# Values of volume per atom and minimum direct gap in crystals of space group I-4m2

The following table gives calculated volume per atom and minimum direct gap for 10 crystals of space group I-4m2. The calculations used LDA as implemented in GPAW.

| crystal | volume per atom (Å³) | minimum direct gap (eV) |
|---|---|---|
| LuTaSiGeO8 | 11.02 | 3.65 |
| TiGeO4 | 10.82 | 2.68 |
| TaAlO4 | 11.17 | 2.50 |
| Zn2BeSe3 | 19.76 | 1.99 |
| Al2InSbP2 | 24.13 | 0.93 |
| ZnCd2SeS2 | 22.86 | 0.91 |
| Zn2CdSe3 | 23.20 | 0.86 |
| Zn2CdTe2Se | 26.68 | 0.79 |
| YNbSiGeS8 | 20.94 | 0.76 |
| Si2Sn | 23.88 | 0.24 |

On the whole, the minimum direct gap falls as the volume per atom rises, though the trend admits exceptions. Take Al2InSbP2 and YNbSiGeS8. The volume per atom of Al2InSbP2 is larger, 24.13 Å³ against 20.94 Å³, but its minimum direct gap, 0.93 eV, is larger than that of YNbSiGeS8, 0.76 eV. LuTaSiGeO8 shows the largest minimum direct gap in the table (3.65 eV), while Si2Sn shows the smallest minimum direct gap (0.24 eV). Averaged over the 3 crystals that contain oxygen, the minimum direct gap is 2.94 eV, compared with 0.93 eV for the remaining entries.